Below are 11 crystals that contain silicon. The effective hole mass and formation energy in the table come from PBE calculations run in VASP.

```
crystal,structure,hole mass (mₑ),formation energy (eV/atom)
SiGe,zinc blende,0.136,0.025
Si5Ge2,Imma,0.216,0.012
Si2Ge3C5,Cm,0.375,0.286
BaSc2Si2,P4mm,1.017,-0.352
Ti2SiN4,I-42d,1.263,-1.154
Mg4Si3SnN8,R3m,1.538,-0.663
TiSi5C6,P31m,1.568,-0.197
Ti5SiN8,I-4,1.591,-1.185
Hf2SiSnO8,Pmmm,2.393,-2.680
ZrSi2GeN4O2,P1,3.001,-1.410
SiGe2PbO8,P3,3.324,-1.593
```

SiGe sits at the low end with an effective hole mass of 0.136 mₑ, and SiGe2PbO8 at the high end with 3.324 mₑ. The effective hole mass and the formation energy tend to move in opposite directions in this table. TiSi5C6 and Ti2SiN4 go against this: the effective hole mass of TiSi5C6 is larger (1.568 mₑ against 1.263 mₑ), yet its formation energy is higher (-0.197 eV/atom against -1.154 eV/atom).